Calculations with PBE in VASP provided the volume per atom and density of 18 crystals of space group P-3m1, which are summarized in the table below. The mean atomic mass requires no calculation of the crystal. It is obtained from the formula alone.

| crystal | mean atomic mass (u) | volume per atom (Å³) | density (g/cm³) |
|---|---|---|---|
| Pt3Ir4 | 193.45 | 15.0 | 21.4 |
| Ta5F2 | 134.68 | 17.2 | 13.0 |
| In2SnTe2 | 120.71 | 33.6 | 6.0 |
| MgCd2Te3 | 105.32 | 28.3 | 6.2 |
| GeSn2 | 103.35 | 32.3 | 5.3 |
| Nd2Y2Cl | 100.35 | 31.2 | 5.3 |
| As3Te2 | 95.99 | 27.1 | 5.9 |
| In2S | 87.23 | 26.6 | 5.4 |
| Ru3N2 | 66.24 | 11.2 | 9.9 |
| Be2CdSe3 | 61.22 | 21.4 | 4.8 |
| Sn2H3Br | 53.39 | 17.1 | 5.2 |
| K3ErC2 | 51.43 | 30.0 | 2.8 |
| Ga2GeO2 | 48.81 | 13.9 | 5.8 |
| MgSnO2 | 43.75 | 13.0 | 5.6 |
| Ca5Si2S2 | 35.63 | 23.3 | 2.5 |
| Sc2SiF2 | 31.20 | 15.6 | 3.3 |
| Si2P3 | 29.82 | 16.3 | 3.0 |
| AlH2 | 9.67 | 8.3 | 1.9 |

When the crystals are compared pairwise, the one with the higher density mostly has the higher mean atomic mass too. Not every pair follows the rule. For Ru3N2 the density is 9.9 g/cm³ and for GeSn2 it is 5.3 g/cm³, yet the mean atomic mass of Ru3N2 (66.24 u) is lower than that of GeSn2 (103.35 u). GeSn2 has the heavier atoms, yet it is less dense than Ru3N2. The explanation is the volume per atom: 32.3 Å³ for GeSn2 and 11.2 Å³ for Ru3N2. Dividing mass by volume, the larger volume of GeSn2 gives it the lower density. If the table is split into the 3 crystals that contain silicon and the remainder, the mean density is 2.9 g/cm³ in the first group and 7.0 g/cm³ in the second.